## Crystals that contain oxygen: mean nearest-neighbour distance and Poisson's ratio

The following table gives the calculated mean nearest-neighbour distance and Poisson's ratio for each of 9 crystals that contain oxygen. All values were obtained with MACE-MPA-0 in MACE 0.3.16.

| crystal | mean nearest-neighbour distance (Å) | Poisson's ratio |
|---|---|---|
| W2MoTeO12 (P1) | 1.87 | 0.1215 |
| Ti3GeO8 (P2/m) | 1.94 | 0.2717 |
| ZrTiNb2O8 (Pm) | 2.04 | 0.3119 |
| GdYCuO4 (Cmcm) | 2.13 | 0.3241 |
| Zr2Hf3SnO2 (C2) | 2.25 | 0.3265 |
| AlInCu2O4 (R-3m) | 1.92 | 0.3479 |
| HfZn2O4 (spinel) | 2.03 | 0.3539 |
| MgZnCd2S2O2 (Amm2) | 2.15 | 0.3703 |
| Ga2Ge2O7 (Fd-3m) | 1.93 | 0.3826 |

The Poisson's ratio is highest for Ga2Ge2O7, which reaches 0.3826, and lowest for W2MoTeO12, which has 0.1215. For these crystals, knowing the mean nearest-neighbour distance tells us little about the Poisson's ratio. The mean nearest-neighbour distance hardly distinguishes Ti3GeO8 (1.94 Å) from Ga2Ge2O7 (1.93 Å). The Poisson's ratio, however, does: 0.2717 for Ti3GeO8, 0.3826 for Ga2Ge2O7.